**Computed distance to the site's neighbours and substitution energy of chlorine-doped crystals**

The table lists 8 chlorine-doped crystals together with their distance to the site's neighbours and substitution energy, calculated with SevenNet-0 in SevenNet 0.13.0.

<table>
<tr><th>crystal</th><th>crystal structure</th><th>defect</th><th>mean distance to neighbours (Å)</th><th>substitution energy (eV)</th></tr>
<tr><td>Si</td><td>Cmcm</td><td>Cl-doped, cell of 60 atoms</td><td>2.77</td><td>-0.293</td></tr>
<tr><td>Na2BiSbO4</td><td>C2</td><td>Cl-doped, cell of 32 atoms</td><td>2.77</td><td>0.702</td></tr>
<tr><td>Zr3TiTe8</td><td>–</td><td>Cl-doped, sheet, cell of 36 atoms</td><td>2.69</td><td>-1.329</td></tr>
<tr><td>Zr3TiO8</td><td>I-42m</td><td>Cl-doped, cell of 24 atoms</td><td>2.59</td><td>3.352</td></tr>
<tr><td>ScTaO4</td><td>I-4m2</td><td>Cl-doped, cell of 30 atoms</td><td>2.53</td><td>2.945</td></tr>
<tr><td>YTaO4</td><td>P2/c</td><td>Cl-doped, cell of 24 atoms</td><td>2.47</td><td>4.445</td></tr>
<tr><td>ReO3</td><td>ReO3 type</td><td>Cl-doped, cell of 32 atoms</td><td>2.23</td><td>2.343</td></tr>
<tr><td>ZrB2</td><td>P6/mmm</td><td>Cl-doped, cell of 24 atoms</td><td>1.92</td><td>4.320</td></tr>
</table>

Crystals with a larger distance to the site's neighbours tend to have a lower substitution energy. The tendency does not hold for Cl-doped Zr3TiO8 and Cl-doped ReO3. With a distance to the site's neighbours of 2.59 Å, Cl-doped Zr3TiO8 exceeds Cl-doped ReO3 (2.23 Å), but the substitution energy of Cl-doped Zr3TiO8, 3.352 eV, is higher than that of Cl-doped ReO3, 2.343 eV.

A mean substitution energy of 2.757 eV is found for the 5 crystals that contain oxygen, and one of 0.899 eV for the rest. Of all crystals listed, Cl-doped YTaO4 has the highest substitution energy (4.445 eV) and Cl-doped Zr3TiTe8 the lowest (-1.329 eV). All defects considered are neutral. Their energies are given for exchange of atoms with the pure elements.